Calculated maximum atomic spin moment, density of states near the Fermi level and substitution energy of iron-doped crystals

For 12 iron-doped crystals, the maximum atomic spin moment, density of states near the Fermi level and substitution energy were calculated with PBEsol, using GPAW, and are collected in the table below.

```
crystal	crystal structure	defect	max. spin moment of an atom (μB)	DOS within 0.4 eV of the Fermi level (states/eV per atom)	substitution energy (eV)
Ta3Ru	P4/mmm	Fe-doped, cell of 32 atoms	0.801	0.6	0.81
Al2Cu	antifluorite	Fe-doped, cell of 24 atoms	0.887	0.4	0.34
IrO2	Pa-3	Fe-doped, cell of 24 atoms	1.347	0.6	-1.11
HfCo2	cubic Laves	Fe-doped, cell of 24 atoms	1.405	1.3	0.11
TiMoN2	P6_3/mmc	Fe-doped, cell of 32 atoms	1.450	0.4	2.53
Zn11Ir2	I-43m	Fe-doped, cell of 26 atoms	1.839	0.3	0.91
VSiC2	R3m	Fe-doped, cell of 28 atoms	1.863	0.5	1.02
AlCo	R-3m	Fe-doped, cell of 32 atoms	1.997	0.9	0.24
LiPd2Sn	Heusler	Fe-doped, cell of 32 atoms	2.000	0.4	1.65
Li3Al2	R-3m	Fe-doped, +1% biaxial strain in the (0001) plane, cell of 35 atoms	2.244	0.3	1.53
Co3Ru	P6_3/mmc	Fe-doped, cell of 24 atoms	2.499	1.4	-0.35
AlGa5Sb3As3	R3	Fe-doped, cell of 24 atoms	2.684	0.2	1.74
```

Of the crystals in the table, Fe-doped TiMoN2 has the highest substitution energy (2.53 eV) and Fe-doped IrO2 has the lowest substitution energy (-1.11 eV). As a tendency, a higher density of states near the Fermi level goes with a lower substitution energy. A few crystals may depart from it. The trend does not hold for Fe-doped TiMoN2 and Fe-doped Zn11Ir2. Although Fe-doped TiMoN2 has the higher density of states near the Fermi level, 0.4 states/eV per atom compared with 0.3 states/eV per atom, its substitution energy of 2.53 eV is higher than that of Fe-doped Zn11Ir2, 0.91 eV. If we take only the 3 crystals that contain cobalt, the mean substitution energy is 0.00 eV. The crystals outside this group give a mean of 1.05 eV.

All defects are taken as neutral. Their energies refer to atoms exchanged with the pure elements.